**Selenium-doped crystals: change in volume per atom and maximum gap near the Fermi level**

We collect here the change in volume per atom and maximum gap near the Fermi level of 9 selenium-doped crystals. r2SCAN calculations in VASP 6.6.1 provide every value.

| crystal | crystal structure | defect | change in volume (%) | max. gap near the Fermi level (eV) |
|---|---|---|---|---|
| InAs | zinc blende | Se-doped, cell of 32 atoms | 0.91 | 0.560 |
| Cd2HgTe3 | P3m1 | Se-doped, cell of 24 atoms | -1.56 | 0.393 |
| GaCuTe2 | I-42d | Se-doped, cell of 32 atoms | -1.30 | 0.672 |
| MgS | rock salt | Se-doped, cell of 54 atoms | 0.61 | 3.376 |
| CuI | zinc blende | Se-doped, cell of 32 atoms | -1.73 | 1.676 |
| Y2Ti2O7 | Fd-3m | Se-doped, cell of 44 atoms | 7.07 | 3.027 |
| ZnHgS2 | Cm | Se-doped, cell of 36 atoms | 0.81 | 0.864 |
| FeS2 | Pnnm | Se-doped, cell of 24 atoms | 1.40 | 1.238 |
| InCuO2 | R-3m | Se-doped, cell of 28 atoms | 4.87 | 0.681 |

Of all entries, Se-doped Y2Ti2O7 shows the largest change in volume per atom (7.07 %), while Se-doped CuI shows the smallest (-1.73 %). Across the table, the maximum gap near the Fermi level and the change in volume per atom appear unrelated. Se-doped GaCuTe2 and Se-doped InCuO2 have nearly the same maximum gap near the Fermi level, 0.672 eV and 0.681 eV, but their change in volume per atom differs clearly: -1.30 % against 4.87 %.